# Data on crystals that contain bismuth: Young's modulus, formation energy, bulk modulus and volume per atom

Calculations with MACE-MPA-0 in MACE provided the Young's modulus, formation energy, bulk modulus and volume per atom for the 12 crystals that contain bismuth in the following table.

| crystal | Young's modulus (GPa) | formation energy (eV/atom) | bulk modulus (GPa) | volume per atom (Å³) |
|---|---|---|---|---|
| Ba3SrBiSb (Imm2) | 32 | -0.82 | 22 | 43.222 |
| GeBiSbTe4 (C2/m) | 29 | -0.04 | 39 | 31.288 |
| Y4BiSb3 (Pm-3m) | 85 | -1.10 | 57 | 30.543 |
| Al4BiSbAs2 (R3m) | 63 | -0.21 | 56 | 27.047 |
| Na4BiSb3Se8 (R-3m) | 48 | -0.67 | 35 | 26.710 |
| Al3Ga4BiAs6 (I-4m2) | 71 | -0.31 | 62 | 24.765 |
| NaBiS2 (Cccm) | 65 | -0.75 | 42 | 24.168 |
| PdPt3BiSb7 (R3) | 103 | -0.41 | 87 | 23.939 |
| Zr5Bi3As (P6_3/mcm) | 160 | -0.59 | 110 | 22.381 |
| Sc3BBi (Pm-3m) | 120 | -0.54 | 65 | 20.485 |
| Bi4PBrO4 (C2/m) | 52 | -0.99 | 40 | 20.473 |
| Al2GaBiO6 (R3) | 205 | -2.32 | 162 | 10.548 |

Where the Young's modulus is higher, the bulk modulus is in most cases higher too. This does not hold for Ba3SrBiSb and GeBiSbTe4. The Young's modulus of Ba3SrBiSb is higher (32 GPa against 29 GPa), while its bulk modulus is lower (22 GPa against 39 GPa).